The table below lists the minimum optical phonon frequency and lattice parameter a of 9 crystals of space group P-43m that contain tellurium, all calculated with PET-OMat-S+D3(BJ) in UPET.

\begin{tabular}{lrr}
\hline
crystal & min. optical phonon at Γ (cm⁻¹) & a (Å) \\
\hline
Zn4TeSe3 & 59.38 & 5.77 \\
Mg3BeTe4 & 52.33 & 6.21 \\
Mg3ZnTe4 & 45.69 & 6.34 \\
Mg4Te3Se & 45.58 & 6.29 \\
Zn4Te3Se & 44.17 & 5.98 \\
Mg3CdTe4 & 33.42 & 6.44 \\
Cd4Te3Se & 27.82 & 6.43 \\
Mg3HgTe4 & 21.77 & 6.45 \\
Hg4Te3Se & 10.37 & 6.46 \\
\hline
\end{tabular}

A higher minimum optical phonon frequency mostly comes with a smaller lattice parameter a in this table, though not in every case. Exceptions exist. For Mg3ZnTe4, the minimum optical phonon frequency is 45.69 cm⁻¹ and the lattice parameter a 6.34 Å, for Zn4Te3Se they are 44.17 cm⁻¹ and 5.98 Å, so the minimum optical phonon frequency of Mg3ZnTe4 is higher while its lattice parameter a is larger. Splitting the table, the 3 entries that contain zinc come out at a mean minimum optical phonon frequency of 49.75 cm⁻¹, compared with 31.88 cm⁻¹ for the remainder.